Band gaps of 13 crystals that contain nitrogen, from HSE06@PBE calculations in GPAW. Before these calculations, all structures were relaxed with PBE. The mean atomic mass is not a calculated result. It follows from the formula.

| crystal | structure | mean atomic mass (u) | band gap (eV) |
|---|---|---|---|
| TaN | I4_1md | 97.5 | 1.026 |
| Y2InBN4 | Cm | 44.9 | 1.137 |
| Ca3In2N4 | C2/c | 45.1 | 1.780 |
| Zr3Sn3N8 | R3 | 53.0 | 2.018 |
| Al2B2PN3 | Cm | 18.6 | 2.626 |
| Li4IN | R-3m | 28.1 | 2.753 |
| Ge2SiN4 | spinel | 32.8 | 2.803 |
| HfNF | P-1 | 70.5 | 4.191 |
| Si3Ge3N8 | R3 | 29.6 | 4.326 |
| AlN | P6_3/mmc | 20.5 | 4.467 |
| LiNO3 | R-3c | 13.8 | 5.135 |
| Al5BN6 | P3m1 | 19.1 | 5.313 |
| NaLi2C3N3O3 | Cm | 13.6 | 6.044 |

Mean atomic mass tends to fall as band gap rises in this table. For Si3Ge3N8 the band gap is larger than for Al2B2PN3 (4.326 eV, 2.626 eV), but the mean atomic mass is higher (29.6 u, 18.6 u). 3 crystals contain lithium. Their mean band gap is 4.644 eV, that of the others 2.969 eV.